**Maximum atomic spin moment and gap between filled and empty levels of point defects in crystals that contain sulfur**

Let's look at 8 point defects in crystals that contain sulfur. We use SIESTA with LDA to calculate their maximum atomic spin moment and gap between filled and empty levels, and the table sums them up. The geometry comes from another method: we relax each crystal structure with PBEsol before computing anything else.

```
crystal  crystal structure                            defect  max. spin moment of an atom (μB)  gap between filled and empty levels (eV)
Bi2S3                    –                    4.76% P, sheet                             0.253                                     0.000
BaFe2S4             P6_322        Co-doped, cell of 28 atoms                             2.526                                     0.000
TiSeS                    –                   8.33% Fe, sheet                             1.353                                     0.237
MgMnS3                 R-3        Cr-doped, cell of 30 atoms                             2.485                                     0.000
MgSO4                 Pnma                           3.12% N                             0.625                                     0.659
Al2SeS                   –                   7.14% Cd, sheet                             0.240                                     0.130
CdSO4               Pmn2_1      Cd vacancy, cell of 23 atoms                             0.328                                     0.000
Pt3Se5S                  –  P-doped, sheet, cell of 36 atoms                             0.407                                     0.168
```

Knowing the gap between filled and empty levels of a crystal here tells us little about its maximum atomic spin moment.